Crystals that contain oxygen: density and volume per atom

For 9 crystals that contain oxygen, I ran PBE+D3 calculations in VASP and collected the density and volume per atom in the table below. The mean atomic mass follows from the formula alone and was not computed.

| crystal | structure | density (g/cm³) | volume per atom (Å³) | mean atomic mass (u) |
|---|---|---|---|---|
| BPO4 | I-4 | 2.7 | 10.65 | 18 |
| MgO2 | Pa-3 | 3.2 | 9.59 | 19 |
| NaCrO2 | R-3m | 4.3 | 10.23 | 27 |
| Nb2O5 | C2 | 5.5 | 11.40 | 38 |
| BaTiO3 | P4mm | 5.9 | 13.16 | 47 |
| FeO | rock salt | 6.1 | 9.85 | 36 |
| BiClO | P4/nmm | 7.5 | 19.12 | 87 |
| CdO | rock salt | 7.9 | 13.48 | 64 |
| HfO2 | P2_1/c | 10.1 | 11.50 | 70 |

There is a tendency for the mean atomic mass to be higher where the density is higher. An exception to this is FeO compared with Nb2O5. Its density is higher (6.1 g/cm³ against 5.5 g/cm³), and still its mean atomic mass (36 u) is lower than that of Nb2O5 (38 u).

Although the atoms in Nb2O5 are heavier, Nb2O5 has the lower density because they take up more room, 11.40 Å³ per atom compared with 9.85 Å³ for FeO. Since density is mean atomic mass over volume per atom, that accounts for it fully. HfO2 has the highest density in the table at 10.1 g/cm³, and BPO4 the lowest density at 2.7 g/cm³.